Density of states near the Fermi level, mean nearest-neighbour distance and lattice parameter c computed for crystals with the hcp structure

The table lists the density of states near the Fermi level, mean nearest-neighbour distance and lattice parameter c of 16 crystals with the hcp structure, calculated with SCAN in GPAW.

```
crystal  DOS within 0.2 eV of the Fermi level (states/eV per atom)  mean nearest-neighbour distance (Å)   c (Å)
Ag                                                            0.27                                2.879  4.7755
Au                                                            0.29                                2.879  4.8668
Cu                                                            0.31                                2.517  4.1575
Tl                                                            0.40                                3.400  5.4284
Al                                                            0.41                                2.803  4.8270
In                                                            0.44                                3.292  5.3230
Sn                                                            0.49                                3.308  5.3102
Os                                                            0.52                                2.637  4.2484
Sb                                                            0.64                                3.275  5.2337
Hf                                                            0.71                                3.094  4.9906
Ru                                                            0.75                                2.632  4.2433
Ni                                                            1.08                                2.434  4.0825
Nb                                                            1.33                                2.838  5.2766
Y                                                             1.88                                3.551  5.6979
Sc                                                            1.94                                3.226  5.1832
Pd                                                            2.17                                2.738  4.6004
```

Crystals with a larger mean nearest-neighbour distance mostly have a larger lattice parameter c as well. Hf and Nb run counter to this tendency. The mean nearest-neighbour distance of Hf (3.094 Å) exceeds that of Nb (2.838 Å), whereas the lattice parameter c of Hf (4.9906 Å) is smaller than that of Nb (5.2766 Å). The mean nearest-neighbour distance is largest for Y, at 3.551 Å, and smallest for Ni, at 2.434 Å.